Point defects in crystals that contain lanthanum: calculated maximum shift of a host atom and defect formation energy

The following table reports calculated values of the maximum shift of a host atom and defect formation energy for 10 point defects in crystals that contain lanthanum, obtained at the r2SCAN level in the unnamed plane-wave code.

| crystal | crystal structure | defect | max. shift of a host atom (Å) | defect formation energy (eV) |
|---|---|---|---|---|
| Ba2LaTaO6 | R-3 | Ba vacancy, cell of 29 atoms | 0.19 | 9.244 |
| LaGaO3 | Imma | Ga-on-La antisite, cell of 30 atoms | 0.62 | 6.656 |
| LaPt3Si | P4mm | La vacancy, cell of 29 atoms | 0.14 | 4.524 |
| LaIrSi3 | I4mm | Ir vacancy, cell of 24 atoms | 0.26 | 3.992 |
| LaFeSi | P4/nmm | La vacancy, cell of 23 atoms | 0.05 | 3.072 |
| Th3LaZn2 | Fmm2 | La vacancy, cell of 23 atoms | 0.25 | 2.478 |
| LaIr3Ge2 | P6/mmm | Ge vacancy, cell of 35 atoms | 0.11 | 2.224 |
| La2C3 | I-43d | C vacancy, cell of 39 atoms | 0.38 | 0.390 |
| La2CdNiSb4 | P-4m2 | Ni-on-Cd antisite, cell of 32 atoms | 0.28 | 0.033 |
| LaMo6S8 | R-3 | La interstitial, cell of 31 atoms | 0.60 | -0.159 |

The highest defect formation energy in the set belongs to the Ba vacancy in Ba2LaTaO6 (9.244 eV), and the lowest to the La interstitial in LaMo6S8 (-0.159 eV). Knowing the maximum shift of a host atom of a crystal in this set says little about its defect formation energy, since the two vary without any evident pattern.